Project table of crystals that contain cobalt with band gap on the k-point mesh and maximum atomic spin moment

This table holds the band gap on the k-point mesh and maximum atomic spin moment for 9 crystals that contain cobalt. None of it is measured: the numbers were computed with r2SCAN, using VASP 6.6.1. The atomic positions and cell shapes used here were obtained earlier with PBE+U. Gaps under 0.1 eV are given as zero. The mean atomic mass is not a calculated result. It follows directly from the formula.

\begin{tabular}{lrrrr}
\hline
crystal & structure & gap on the k-point mesh (eV) & max. spin moment of an atom (μB) & mean atomic mass (u) \\
\hline
Sr3VCoO6 & R-3c & 0.00 & 2.36 & 43 \\
Cs4Rb2Co2O5 & C2/m & 1.22 & 2.45 & 69 \\
Sr2Co3O5 & C2/m & 0.00 & 2.52 & 43 \\
LiCo2BiO4 & P4/nmm & 0.62 & 2.57 & 50 \\
VCdCoO4 & Pmmn & 0.61 & 2.60 & 41 \\
CoNiSiO4 & P2\_1/c & 1.57 & 2.71 & 30 \\
Rb2NaCo2F7 & Fmmm & 1.82 & 2.72 & 37 \\
LiCrCoF6 & P-31c & 1.98 & 2.89 & 26 \\
Nb2Mn2Co2O9 & P1 & 1.20 & 4.45 & 37 \\
\hline
\end{tabular}

Crystals with a larger maximum atomic spin moment tend to have a larger band gap on the k-point mesh as well, though this is a tendency and not a strict rule. For VCdCoO4 and Cs4Rb2Co2O5 the rule breaks down. The maximum atomic spin moment is 2.60 μB for VCdCoO4 and 2.45 μB for Cs4Rb2Co2O5, while the band gap on the k-point mesh is 0.61 eV for VCdCoO4 and 1.22 eV for Cs4Rb2Co2O5, so the band gap on the k-point mesh of VCdCoO4 is smaller.